Here are effective electron mass and minimum direct gap for 9 crystals of space group R3. None of these are measured. They were calculated with LDA in GPAW. The structures used here come from an earlier relaxation with r2SCAN.

\begin{tabular}{lrr}
\hline
crystal & electron mass (mₑ) & minimum direct gap (eV) \\
\hline
AlGa5N6 & 0.21 & 2.411 \\
LuAlGa2O6 & 0.32 & 3.304 \\
LuAlGa2Se6 & 0.08 & 0.402 \\
Zn2GeSnO6 & 0.20 & 1.457 \\
Zn2SiSnO6 & 0.25 & 2.122 \\
LuAlGa2S6 & 0.19 & 1.125 \\
Lu3GaO6 & 0.36 & 3.693 \\
CsCdAs3O6 & 0.93 & 2.578 \\
CsHgAs3O6 & 0.98 & 1.820 \\
\hline
\end{tabular}

- The largest minimum direct gap in the table belongs to Lu3GaO6. The smallest belongs to LuAlGa2Se6.
- Crystals with a larger minimum direct gap mostly have a larger effective electron mass as well.
- The tendency does not hold for LuAlGa2O6 and CsHgAs3O6. The minimum direct gap is 3.304 eV for LuAlGa2O6 and 1.820 eV for CsHgAs3O6. The effective electron mass is 0.32 mₑ for LuAlGa2O6 and 0.98 mₑ for CsHgAs3O6, so smaller for LuAlGa2O6.
- Split the table in two. The 6 crystals that contain oxygen have a mean minimum direct gap of 2.496 eV. The rest have a mean of 1.313 eV.
- Going down a group gives this series: LuAlGa2O6 3.304 eV, LuAlGa2S6 1.125 eV, LuAlGa2Se6 0.402 eV. Each step decreases the minimum direct gap.